## Gallium-doped crystals and their substitution energy, distance to the site's neighbours and change in volume per atom

The table lists 9 gallium-doped crystals together with their substitution energy, distance to the site's neighbours and change in volume per atom, as calculated with PET-MAD-S 1.6 in UPET 0.3.1.

| crystal | crystal structure | defect | substitution energy (eV) | mean distance to neighbours (Å) | change in volume (%) |
|---|---|---|---|---|---|
| NaAlO2 | R-3m | Ga-doped, cell of 64 atoms | 3.10 | 1.991 | 0.7 |
| Be2Si2As3P | Pm | Ga-doped, cell of 32 atoms | -0.49 | 2.420 | 0.6 |
| ZnSiAs2 | R3m | Ga-doped, cell of 28 atoms | -0.07 | 2.435 | 0.4 |
| ZnBeSi2As4 | I-4 | Ga-doped, cell of 32 atoms | 0.21 | 2.451 | 0.2 |
| ZnAl4Pd | I422 | Ga-doped, cell of 24 atoms | 0.13 | 2.643 | 0.6 |
| Pd2Ge | P-62m | Ga-doped, cell of 27 atoms | -0.34 | 2.645 | -0.2 |
| Al3Ru2 | I4/mmm | Ga-doped, cell of 45 atoms | 0.58 | 2.776 | 0.0 |
| SnPb2TeSe2 | Immm | Ga-doped, cell of 30 atoms | 0.15 | 3.084 | 0.0 |
| Mg6HgSn | P4/mmm | Ga-doped, cell of 32 atoms | 0.26 | 3.087 | -1.1 |

The distance to the site's neighbours and the substitution energy don't seem to be connected in any clear way here. At the top end of the substitution energy column is Ga-doped NaAlO2 (3.10 eV), and at the bottom end is Ga-doped Be2Si2As3P (-0.49 eV). We treat the defects as neutral, with energies given for exchange of atoms with the pure elements.